Values for density of states near the Fermi level, net spin moment per atom and degree of spin polarisation near the Fermi level of 10 crystals of space group P-6m2 come from LDA calculations run in FLEUR MaX-R8.1. Geometries come from an earlier relaxation with rev-vdW-DF2. The mean atomic mass needs no calculation, just the formula.

\begin{tabular}{lrrrr}
\hline
crystal & DOS within 0.2 eV of the Fermi level (states/eV per atom) & net moment per atom (μB) & degree of spin polarisation (\%) & mean atomic mass (u) \\
\hline
FeBPN & 0.6 & 0.284 & 9 & 27.91 \\
CrPCl & 0.8 & 0.753 & 64 & 39.47 \\
NbFeSe4 & 0.7 & 0.239 & 16 & 77.44 \\
NbFeTe2S2 & 1.1 & 0.213 & 10 & 78.01 \\
MoSbF & 0.9 & 0.321 & 42 & 78.90 \\
FeSbTe2S2 & 0.7 & 0.206 & 10 & 82.82 \\
VWSe4 & 0.4 & 0.103 & 15 & 91.78 \\
VReSe4 & 0.9 & 0.052 & 8 & 92.17 \\
TaFeTe2S2 & 1.1 & 0.213 & 10 & 92.69 \\
MoBiF & 0.8 & 0.348 & 49 & 107.98 \\
\hline
\end{tabular}

The net spin moment per atom and the degree of spin polarisation near the Fermi level tend to move together: larger net spin moment per atom, higher degree of spin polarisation near the Fermi level. One exception is FeBPN. Its net spin moment per atom is larger than that of VWSe4 (0.284 μB vs 0.103 μB), but its degree of spin polarisation near the Fermi level is lower (9 % vs 15 %). Split the table: the 3 crystals that contain selenium average 0.131 μB in net spin moment per atom, the others 0.334 μB. The largest net spin moment per atom belongs to CrPCl (0.753 μB) and the smallest to VReSe4 (0.052 μB).